### Results for crystals that contain gallium (elastic constant C33 and Debye temperature)

I calculated the elastic constant C33 and Debye temperature of 10 crystals that contain gallium with PET-MAD-S 1.6, using UPET 0.3.1, and the values are collected in the table below.

```
crystal     structure  C33 (GPa)  elastic Debye temperature (K)
CaAlGaSe4         I-4         23                          195.0
CaGa2Sb2         R-3m         61                          246.0
AlGaIn2Sb4      I-42m         65                          219.1
GaInSb2          R-3m         69                          205.5
Ga3In2BSb6       P3m1        107                          233.9
GaTlAsP           R3m        121                          242.1
ScGaP2           R-3m        181                          328.9
GaBP2             R3m        281                          609.9
Ga2InAu3C3      P-62m        371                          242.6
AlGa2N3         P-3m1        591                          805.5
```

- Where the elastic constant C33 is higher, the Debye temperature is mostly higher as well.
- One case that goes against this is Ga3In2BSb6 and CaGa2Sb2: Ga3In2BSb6 has the higher elastic constant C33 of the two (107 GPa against 61 GPa), yet its Debye temperature of 233.9 K is lower than the 246.0 K of CaGa2Sb2.
- Ga2InAu3C3 and ScGaP2 likewise do not fit. Although the elastic constant C33 of Ga2InAu3C3 is higher (371 GPa versus 181 GPa), Ga2InAu3C3 has a Debye temperature of 242.6 K, which is lower than the 328.9 K I got for ScGaP2.
- The Debye temperature ranges from 195.0 K for CaAlGaSe4 up to 805.5 K for AlGa2N3.
- The 4 crystals that contain indium have a mean Debye temperature of 225.3 K. For the others it is 404.6 K.